For 14 films with (111) faces, the electron affinity, band gap and ionisation energy were computed with HSE06@PBE in GPAW. The table shows them. Structure relaxation was done earlier, with r2SCAN.

| crystal | crystal structure | film | electron affinity (eV) | band gap (eV) | ionisation energy (eV) |
|---|---|---|---|---|---|
| Ca2Si(111) | antifluorite | 8.3 Å | 1.7 | 1.4 | 3.08 |
| Mg2Si(111) | antifluorite | 14.6 Å | 2.6 | 0.9 | 3.52 |
| Rb2S(111) | antifluorite | 18.1 Å | 1.0 | 2.7 | 3.64 |
| K2S(111) | antifluorite | 4.2 Å | 1.1 | 2.7 | 3.84 |
| C(111) | diamond | 22.6 Å, H-capped | 0.7 | 3.2 | 3.91 |
| Mg3P2(111) | Pn-3m | 10.4 Å | 2.6 | 2.1 | 4.62 |
| Si(111) | diamond | 12.6 Å, H-capped | 3.5 | 1.6 | 5.08 |
| Li2O(111) | antifluorite | 5.3 Å | 1.0 | 4.2 | 5.15 |
| Rb2PtI6(111) | Fm-3m | 6.4 Å | 4.4 | 1.7 | 6.12 |
| Cs2SnBr6(111) | Fm-3m | 12.5 Å | 4.4 | 2.7 | 7.08 |
| Rb2SnBr6(111) | Fm-3m | 18.4 Å | 4.7 | 2.5 | 7.14 |
| Cs2SnCl6(111) | Fm-3m | 17.9 Å | 3.7 | 4.1 | 7.79 |
| BaCl2(111) | fluorite | 8.4 Å | 1.5 | 6.6 | 8.08 |
| CaCl2(111) | fluorite | 3.8 Å | 2.0 | 6.3 | 8.35 |

BaCl2(111) has the largest band gap in the table (6.6 eV). The smallest band gap belongs to Mg2Si(111) (0.9 eV). On the whole, the band gap is larger where the ionisation energy is higher. Si(111) and Rb2S(111) go against this. The ionisation energy of Si(111) is higher (5.08 eV against 3.64 eV), but its band gap is smaller (1.6 eV against 2.7 eV). Si(111) and Li2O(111) show that a similar ionisation energy need not mean a similar band gap: 5.08 eV and 5.15 eV, but 1.6 eV and 4.2 eV. The mean band gap is 5.7 eV for the 3 crystals that contain chlorine and 2.3 eV for the remainder.